For 9 crystals of space group P3m1, the table lists the elastic constant C33, bulk modulus and density as computed with PET-OMAD-S+D3(BJ). I ran all calculations in UPET 0.3.1.

\begin{tabular}{lrrr}
\hline
crystal & C33 (GPa) & bulk modulus (GPa) & density (g/cm³) \\
\hline
CdZnS2 & 129.9 & 70.99 & 4.724 \\
AlIn2As3 & 115.9 & 62.95 & 5.206 \\
GaInAsN & 180.1 & 91.77 & 6.167 \\
TiSi3C4 & 419.6 & 201.51 & 3.470 \\
Ga6As5P & 154.1 & 72.03 & 5.291 \\
AlIn2P3 & 138.3 & 74.47 & 4.201 \\
Bi2TeSe & 60.7 & 48.29 & 8.805 \\
MgZn2SeS2 & 119.5 & 68.11 & 3.982 \\
AlIn2Sb3 & 88.4 & 47.73 & 5.457 \\
\hline
\end{tabular}

In terms of bulk modulus, TiSi3C4 (201.51 GPa) and AlIn2Sb3 (47.73 GPa) mark the two ends of the set. Crystals with a higher elastic constant C33 tend to have a higher bulk modulus as well.

An exception is found for Ga6As5P and AlIn2P3: the elastic constant C33 of Ga6As5P is higher (154.1 GPa against 138.3 GPa), yet its bulk modulus is lower (72.03 GPa against 74.47 GPa). Along the series AlIn2P3 74.47 GPa, AlIn2As3 62.95 GPa, AlIn2Sb3 47.73 GPa, the bulk modulus falls at every step.